## Calculated mean nearest-neighbour distance and ionisation energy for sheets that contain selenium

Below are the mean nearest-neighbour distance and ionisation energy of 19 sheets that contain selenium. All values were calculated with rev-vdW-DF2 using Quantum ESPRESSO 7.5.

| crystal | form | mean nearest-neighbour distance (Å) | ionisation energy (eV) |
|---|---|---|---|
| Ge2SeS | 2 layers | 2.48 | 4.9 |
| GeSe | single layer | 2.54 | 4.7 |
| Hf3Te2Se2S2 | single layer | 2.65 | 5.1 |
| ZrSeS | single layer | 2.61 | 6.1 |
| MoTeSe | single layer | 2.61 | 5.2 |
| GeSnSe2 | 2 layers | 2.63 | 4.9 |
| PtSn3Se8 | 2 layers | 2.62 | 6.0 |
| ZrSe2 | 2 layers | 2.69 | 5.7 |
| GeSnSeS | single layer | 2.56 | 5.0 |
| Zr2HfTiSe8 | single layer | 2.63 | 5.6 |
| Sn4SeS3 | single layer | 2.65 | 4.5 |
| Hf3Se5S | 2 layers | 2.62 | 5.8 |
| Ge4TeSe3 | 2 layers | 2.58 | 4.7 |
| As2Se3 | single layer | 2.53 | 5.4 |
| SnSe | 4 layers | 2.76 | 4.6 |
| Pb2TeSe | single layer | 2.95 | 4.6 |
| MoSe2 | 4 layers | 2.54 | 5.3 |
| GeSb2Te3Se | single layer | 2.93 | 5.3 |
| Sn2SeS | single layer | 2.68 | 4.6 |

Put side by side, the mean nearest-neighbour distance and ionisation energy values show no clear pattern. Compare GeSnSe2 and PtSn3Se8. Their mean nearest-neighbour distance values, 2.63 Å and 2.62 Å, are nearly equal, whereas their ionisation energy values, 4.9 eV and 6.0 eV, are clearly apart. Pb2TeSe comes out on top for mean nearest-neighbour distance with 2.95 Å, while Ge2SeS sits at the bottom with 2.48 Å.